### Calculated values of formation energy, minimum direct gap and mean nearest-neighbour distance for crystals of space group R3m

This table collects calculated values of formation energy, minimum direct gap and mean nearest-neighbour distance for 7 crystals of space group R3m. The calculations used PBEsol as implemented in ABINIT 10.8.3.

```
crystal     formation energy (eV/atom)  minimum direct gap (eV)  mean nearest-neighbour distance (Å)
ScCdSbS                         −0.563                     0.37                               2.5737
Cs2SiI3Cl3                      −1.343                     1.05                               2.7158
PbTiO3                          −2.386                     2.28                               1.9950
ZnBeSe2                         −0.694                     2.24                               2.2768
TiSnPb2O6                       −1.899                     2.65                               2.0753
AlBSbAs                          0.053                     1.15                               2.2264
CdPbSeS                         −0.525                     0.84                               2.8128
```

The minimum direct gap is largest for TiSnPb2O6 (2.65 eV). It is smallest for ScCdSbS (0.37 eV). The mean nearest-neighbour distance mostly falls as the minimum direct gap rises. One exception is Cs2SiI3Cl3. Its minimum direct gap of 1.05 eV exceeds the 0.37 eV of ScCdSbS, but its mean nearest-neighbour distance (2.7158 Å) is larger than that of ScCdSbS (2.5737 Å).